# Crystals that contain tin compared by elastic constant C11, volume per atom and elastic constant C44

This table summarises the elastic constant C11, volume per atom and elastic constant C44 of 12 crystals that contain tin. The values are not measured but were calculated with MACE-MPA-0+D3(BJ) in MACE 0.3.16.

| crystal | structure | C11 (GPa) | volume per atom (Å³) | C44 (GPa) |
|---|---|---|---|---|
| ZnSnTe2 | R3m | 55.61 | 31.591 | 10 |
| SiSn3Se8 | P-3m1 | 96.99 | 24.561 | 8 |
| MgSn3O4 | P4mm | 102.64 | 17.677 | 8 |
| PtSnS4 | P-3m1 | 154.26 | 20.686 | 9 |
| TiNiSn | half-Heusler | 220.05 | 16.948 | 53 |
| ZrNiSn | half-Heusler | 243.91 | 18.790 | 72 |
| TiSnPb2O6 | Fm-3m | 284.19 | 13.021 | 16 |
| Mg2SiSnO6 | R3 | 336.97 | 10.107 | 76 |
| Zr2GeSnO8 | I-42m | 383.82 | 11.091 | 48 |
| Si4SnC5 | P3m1 | 394.06 | 11.397 | 100 |
| Si5SnC6 | P3m1 | 402.47 | 11.214 | 110 |
| Si7SnC8 | P3m1 | 420.05 | 11.004 | 115 |

Of the crystals listed, ZnSnTe2 has the largest volume per atom, at 31.591 Å³, and Mg2SiSnO6 the smallest volume per atom, at 10.107 Å³. A higher elastic constant C11 is, for the most part, accompanied by a smaller volume per atom. One departure concerns Si5SnC6 and Mg2SiSnO6. With an elastic constant C11 of 402.47 GPa, Si5SnC6 exceeds Mg2SiSnO6 (336.97 GPa), while its volume per atom, at 11.214 Å³, is larger than that of Mg2SiSnO6, at 10.107 Å³. The 3 crystals that contain carbon have a mean volume per atom of 11.205 Å³, compared with 18.275 Å³ for the remainder.